Crystals of space group P6/mmm that contain tin: density, lattice parameter c and volume per atom

For 7 crystals of space group P6/mmm that contain tin, the density, lattice parameter c and volume per atom listed here were obtained from calculations with PBEsol, carried out in Quantum ESPRESSO.

| crystal | density (g/cm³) | c (Å) | volume per atom (Å³) |
|---|---|---|---|
| IrSn | 13.22 | 4.333 | 19.5 |
| PtSn | 12.66 | 4.478 | 20.6 |
| RhSn | 9.64 | 4.296 | 19.1 |
| PdSn | 9.29 | 4.414 | 20.1 |
| YRu3Sn2 | 9.18 | 4.125 | 19.0 |
| CoSn | 9.02 | 4.168 | 16.4 |
| FeSn | 8.43 | 4.377 | 17.2 |

The lattice parameter c ranges from 4.125 Å for YRu3Sn2 to 4.478 Å for PtSn. As a rule, the lattice parameter c and the volume per atom rise together in this table, although individual crystals may depart from this.

Compare FeSn and RhSn: the lattice parameter c is larger for FeSn (4.377 Å against 4.296 Å), whereas the volume per atom of FeSn is smaller (17.2 Å³ against 19.1 Å³). This does not follow the tendency. In the series CoSn 4.168 Å, RhSn 4.296 Å, IrSn 4.333 Å, only one element changes, descending one group of the periodic table, and the lattice parameter c increases at each step.